Table of calculated shear modulus, minimum optical phonon frequency and Debye temperature: crystals of three elements

This table gives calculated values, not measured ones: the shear modulus, minimum optical phonon frequency and Debye temperature of 13 crystals of three elements, obtained with PBEsol in VASP 6.6.1.

| crystal | shear modulus (GPa) | min. optical phonon at Γ (cm⁻¹) | elastic Debye temperature (K) |
|---|---|---|---|
| Hg3PbTe4 (P-43m) | 4.6 | 12.16 | 80 |
| SrWS4 (I4_1/a) | 11.4 | 18.86 | 185 |
| Mg3Ag2Se4 (P-43m) | 12.2 | 38.38 | 190 |
| SrCd2P2 (P-3m1) | 37.6 | 71.89 | 307 |
| TiCu4Pt (F-43m) | 76.8 | 75.29 | 380 |
| Sc3C2F (P-3m1) | 65.0 | 76.81 | 583 |
| AuRhSn2 (P-3m1) | 38.1 | 84.23 | 229 |
| MgPbS2 (R-3m) | 35.8 | 84.99 | 299 |
| In3NiCu (P3m1) | 42.0 | 92.72 | 281 |
| KScTe2 (R-3m) | 19.9 | 92.75 | 221 |
| Be2CdN2 (P-3m1) | 74.0 | 105.68 | 569 |
| CePdSn (half-Heusler) | 34.8 | 119.82 | 236 |
| KGaO2 (R-3m) | 61.8 | 123.01 | 517 |

Sc3C2F has the highest Debye temperature in the table, at 583 K, and Hg3PbTe4 the lowest, at 80 K. Where the shear modulus is higher, the Debye temperature is mostly higher too. TiCu4Pt departs from this tendency: its shear modulus is higher than that of Sc3C2F (76.8 GPa against 65.0 GPa), yet its Debye temperature is lower (380 K against 583 K).